I ran PBEsol calculations in Quantum ESPRESSO 7.5 for 10 films with (100) faces that contain oxygen, and the table collects the resulting mean nearest-neighbour distance and ionisation energy.

| crystal | crystal structure | film | mean nearest-neighbour distance (Å) | ionisation energy (eV) |
|---|---|---|---|---|
| KLaTiO4(100) | P4/nmm | 7.6 Å | 2.086 | 4.622 |
| La3Ga3S2O7(100) | – | 8 Å, S at the surface | 2.077 | 6.495 |
| NaSbO3(100) | Pnma | 5.5 Å | 2.008 | 6.034 |
| Sr2ZrTiO6(100) | I4/m | 5.6 Å | 2.003 | 5.444 |
| YCrO3(100) | Pnma | 11.1 Å | 1.985 | 3.913 |
| HfO2(100) | P4_2/nmc | 3.6 Å | 1.981 | 6.103 |
| GaInO3(100) | C2/m | 19.1 Å | 1.906 | 6.694 |
| Na3VO4(100) | I-42m | 7.5 Å | 1.893 | 5.521 |
| Mg3Zn2O5(100) | C2/m | 4.3 Å | 1.888 | 4.210 |
| GeO2(100) | rutile | 13.3 Å | 1.864 | 8.343 |

Looking at the ionisation energy, the range runs from 3.913 eV for YCrO3(100) up to 8.343 eV for GeO2(100). I could not see any consistent connection between the ionisation energies and the mean nearest-neighbour distances in this set.